The table below lists maximum shift of a host atom and defect formation energy for 7 point defects in crystals that contain aluminium, all calculated with PBEsol in VASP.

| crystal | crystal structure | defect | max. shift of a host atom (Å) | defect formation energy (eV) |
|---|---|---|---|---|
| AlSb | Cmc2_1 | Sb vacancy, +0.5% biaxial strain in the (11-20) plane, cell of 31 atoms | 0.99 | 3.228 |
| Al2PN | R3m | H interstitial, cell of 29 atoms | 0.94 | 0.648 |
| AlAgSe2 | I-42d | Ag vacancy, cell of 31 atoms | 0.21 | 0.842 |
| YScAl2N4 | R-3m | Sc vacancy, cell of 31 atoms | 0.10 | 9.402 |
| AlCu | P4/mmm | Cu-on-Al antisite, cell of 32 atoms | 0.09 | -0.691 |
| Al3P2N | C222 | Cu interstitial, cell of 25 atoms | 0.09 | 0.613 |
| ScAlMgO4 | R3m | Sc-on-Mg antisite, cell of 28 atoms | 0.09 | 0.586 |

Sorting by defect formation energy mostly sorts by maximum shift of a host atom as well: crystals with a higher defect formation energy generally show a larger maximum shift of a host atom. Compare the Sc vacancy in YScAl2N4 with the H interstitial in Al2PN: the Sc vacancy in YScAl2N4 has the higher defect formation energy, 9.402 eV against 0.648 eV, and still its maximum shift of a host atom is smaller, 0.10 Å against 0.94 Å. The highest defect formation energy in the table belongs to the Sc vacancy in YScAl2N4, at 9.402 eV, and the lowest to the Cu-on-Al antisite in AlCu, at -0.691 eV. For the record, the defects carry no charge, and the energies assume atoms are exchanged with the pure elements.